For 13 point defects in crystals that contain tantalum, the maximum gap near the Fermi level and maximum atomic spin moment are given in the following table. The values were obtained from calculations with r2SCAN in the unnamed code. A different method, PBEsol, had been used to relax the crystal structures before these calculations were made.

<table>
<tr><th>crystal</th><th>crystal structure</th><th>defect</th><th>max. gap near the Fermi level (eV)</th><th>max. spin moment of an atom (μB)</th></tr>
<tr><td>TaNbAl2N4O2</td><td>P1</td><td>N vacancy (site 1 of 4), cell of 29 atoms</td><td>1.513</td><td>0.143</td></tr>
<tr><td>LiTa2AgO6</td><td>R3</td><td>Sn-doped, cell of 40 atoms</td><td>2.767</td><td>0.157</td></tr>
<tr><td>TaAlO4</td><td>C2/m</td><td>Cl-doped, cell of 36 atoms</td><td>3.756</td><td>0.170</td></tr>
<tr><td>Li5TaO5</td><td>C2/m</td><td>Ta interstitial, cell of 34 atoms</td><td>1.712</td><td>0.197</td></tr>
<tr><td>Ba2LaTaO6</td><td>C2/m</td><td>Ag-doped, cell of 40 atoms</td><td>3.456</td><td>0.292</td></tr>
<tr><td>Ta3NbO10</td><td>Amm2</td><td>As-doped, cell of 28 atoms</td><td>1.342</td><td>0.388</td></tr>
<tr><td>Y2TaNbO8</td><td>C2</td><td>far pair of N dopants, cell of 24 atoms</td><td>2.063</td><td>0.583</td></tr>
<tr><td>KNaTa2O6</td><td>P4/mmm</td><td>N-doped, cell of 40 atoms</td><td>1.023</td><td>0.594</td></tr>
<tr><td>Ta3VO10</td><td>Pm</td><td>2.5% N</td><td>1.094</td><td>0.612</td></tr>
<tr><td>TaVAl2O8</td><td>Cm</td><td>Al vacancy (site 1 of 2), cell of 35 atoms</td><td>1.545</td><td>0.616</td></tr>
<tr><td>TaSbO5</td><td>Pm</td><td>N-doped, cell of 28 atoms</td><td>2.045</td><td>0.726</td></tr>
<tr><td>MgTa2O6</td><td>Pmn2_1</td><td>Ta vacancy, cell of 35 atoms</td><td>2.539</td><td>0.907</td></tr>
<tr><td>K2TaSbO6</td><td>Fm-3m</td><td>middle pair of N dopants, cell of 40 atoms</td><td>1.749</td><td>1.277</td></tr>
</table>

From these values, no clear connection between maximum atomic spin moment and maximum gap near the Fermi level can be drawn. The smallest maximum gap near the Fermi level in this set, 1.023 eV, belongs to N-doped KNaTa2O6, and the largest maximum gap near the Fermi level, 3.756 eV, belongs to Cl-doped TaAlO4.